Effective electron mass and minimum direct gap across crystals that contain sulfur

CP2K calculations at the PBEsol level gave the effective electron mass and minimum direct gap of the 10 crystals that contain sulfur listed here. Structure relaxation was done separately, with PBE+D3(BJ).

| crystal | electron mass (mₑ) | minimum direct gap (eV) |
|---|---|---|
| MoS2 (R3m) | 0.603 | 1.80 |
| HfSnS4 (P-3m1) | 0.424 | 1.61 |
| HfSnSe2S2 (P3m1) | 0.458 | 1.30 |
| Zr2Hf2SnS10 (P-3m1) | 0.529 | 1.42 |
| ZrHfS4 (P-3m1) | 0.584 | 1.40 |
| WSeS (P-3m1) | 0.488 | 1.75 |
| WMo2S6 (P3m1) | 0.590 | 1.58 |
| Sn5Se2S8 (P-3m1) | 0.343 | 1.12 |
| WMoSe2S2 (P-6m2) | 0.588 | 0.67 |
| PtSnS4 (C2/m) | 0.908 | 1.10 |

- Across these entries, effective electron mass and minimum direct gap vary without a clear connection.
- The effective electron mass ranges from 0.343 mₑ for Sn5Se2S8 to 0.908 mₑ for PtSnS4.
- The effective electron mass averages 0.469 mₑ over the 4 crystals that contain selenium and 0.606 mₑ over all others.
- For ZrHfS4 and WMoSe2S2, the effective electron mass is close (0.584 mₑ, 0.588 mₑ), while the minimum direct gap is not (1.40 eV, 0.67 eV).